The table lists the density of states near the Fermi level and work function of 8 films with (11-20) faces, calculated with LDA in SIESTA. The geometries used here come from an earlier relaxation with PBEsol.

| crystal | crystal structure | film | DOS within 0.2 eV of the Fermi level (states/eV per atom) | work function (eV) |
|---|---|---|---|---|
| TaSi2C3(11-20) | P3m1 | 9.5 Å | 0.19 | 4.288 |
| Co2NiSi6(11-20) | P-3m1 | 7.5 Å | 0.53 | 5.056 |
| LiTiO2(11-20) | R-3m | 5.8 Å | 0.35 | 3.055 |
| AlCo(11-20) | WC type | 6.8 Å | 1.00 | 4.202 |
| NiTeSe(11-20) | P3m1 | 5.5 Å | 0.71 | 5.130 |
| Ti2SiGe(11-20) | P-6m2 | 5.2 Å | 0.91 | 3.796 |
| Hf2Ti2C3N(11-20) | R-3m | 6.3 Å | 0.40 | 3.355 |
| Zr2Hf2CN3(11-20) | P-3m1 | 4.7 Å | 0.70 | 3.238 |

The density of states near the Fermi level ranges from 0.19 states/eV per atom for TaSi2C3(11-20) to 1.00 states/eV per atom for AlCo(11-20). No clear relation between the density of states near the Fermi level and the work function is apparent in these data. For the 3 crystals that contain carbon, the mean density of states near the Fermi level is 0.43 states/eV per atom, compared with 0.70 states/eV per atom for the others. With a density of states near the Fermi level of 0.71 states/eV per atom for NiTeSe(11-20) and 0.70 states/eV per atom for Zr2Hf2CN3(11-20), the two are almost equal in density of states near the Fermi level. Their work function, at 5.130 eV and 3.238 eV, is not.